This entry gives density of states near the Fermi level and maximum atomic spin moment for 11 crystals of space group P3m1. The values come from optB88-vdW calculations in SIESTA 5.4.2. The crystal structures come from an earlier relaxation with PBE+D3(BJ). The mean atomic mass is not a calculated result. It follows from the formula.

```
crystal   DOS within 0.2 eV of the Fermi level (states/eV per atom)  mean atomic mass (u)  max. spin moment of an atom (μB)
HfVPtTe6                                                      0.499                 132.2                               1.9
HfTaVTe6                                                      0.613                 130.7                               1.5
HfVSnTe6                                                      0.594                 123.7                               1.8
ZrHfVTe6                                                      0.490                 120.7                               1.6
HfTiVTe6                                                      0.513                 115.9                               1.5
HfTaVSe6                                                      0.454                  98.2                               1.3
InCuBr4                                                       1.129                  83.0                               0.0
VAsBr                                                         0.713                  68.6                               0.7
VWSeS3                                                        0.386                  68.3                               0.6
V2TeS3                                                        0.676                  54.3                               0.7
VPBr                                                          0.724                  53.9                               0.9
```

There is a tendency here. Crystals with a larger maximum atomic spin moment usually have a higher mean atomic mass. Compare VPBr with InCuBr4. VPBr has the larger maximum atomic spin moment (0.9 μB against 0.0 μB), but its mean atomic mass is lower (53.9 u against 83.0 u). For maximum atomic spin moment, the top value is 1.9 μB, for HfVPtTe6. The bottom value is 0.0 μB, for InCuBr4.